Results for crystals that contain cadmium, transverse speed of sound and formation energy

Below, the transverse speed of sound and formation energy of 11 crystals that contain cadmium are shown. These values were obtained from SevenNet-l3i5 calculations in SevenNet 0.13.0.

```
crystal     structure  transverse speed of sound (km/s)  formation energy (eV/atom)
Zn2Cd3Te5         R3m                              1.62                       −0.46
Cd3HgTeS3          Cm                              1.56                       −0.45
Sr2CdSi2O7    P-42_1m                              2.63                       −2.69
InCdAg2          Pmm2                              0.88                       −0.04
ZnCd5Se3S3       P3m1                              1.75                       −0.63
MgZnCd4O6          Cm                              2.11                       −1.35
MgZnCdO3           P1                              2.55                       −1.68
Cd6Se5S            R3                              1.63                       −0.63
Cd4TeSeS2        P3m1                              1.63                       −0.57
ScCdGe         P6_3mc                              1.75                       −0.38
BaSrCdP2       Cmc2_1                              2.13                       −0.93
```

At the top of the range in formation energy stands InCdAg2, with −0.04 eV/atom. At the bottom stands Sr2CdSi2O7, with −2.69 eV/atom. The formation energy and the transverse speed of sound tend to move in opposite directions. A higher formation energy is mostly found with a lower transverse speed of sound. Against this tendency, the transverse speed of sound of ScCdGe (1.75 km/s) is higher than that of Zn2Cd3Te5 (1.62 km/s), although ScCdGe has a higher formation energy (−0.38 eV/atom against −0.46 eV/atom). These results do not establish that all of the crystals can be made. Some exist only on paper.